### Data for single layers: band gap, electron affinity and ionisation energy

This table holds calculated band gap, electron affinity and ionisation energy for 6 single layers. I ran the calculations in PySCF at the PBE+D3(BJ) level. The crystal structures come from an earlier relaxation with PBE.

```
crystal	band gap (eV)	electron affinity (eV)	ionisation energy (eV)
Bi3Sb3Se5S4	0.63	5.03	5.66
BiSbSe3	0.63	4.99	5.62
BiSbSeS2	0.64	5.11	5.75
Bi3Sb3Se8S	0.64	4.97	5.61
BiSbS3	0.70	5.16	5.86
MgCdCl4	4.17	3.99	8.16
```

In most pairs of crystals, the one with the larger band gap also has the higher ionisation energy. One deviation concerns Bi3Sb3Se8S and Bi3Sb3Se5S4: with 0.64 eV against 0.63 eV, Bi3Sb3Se8S has the larger band gap, yet its ionisation energy, 5.61 eV, is lower than the 5.66 eV of Bi3Sb3Se5S4.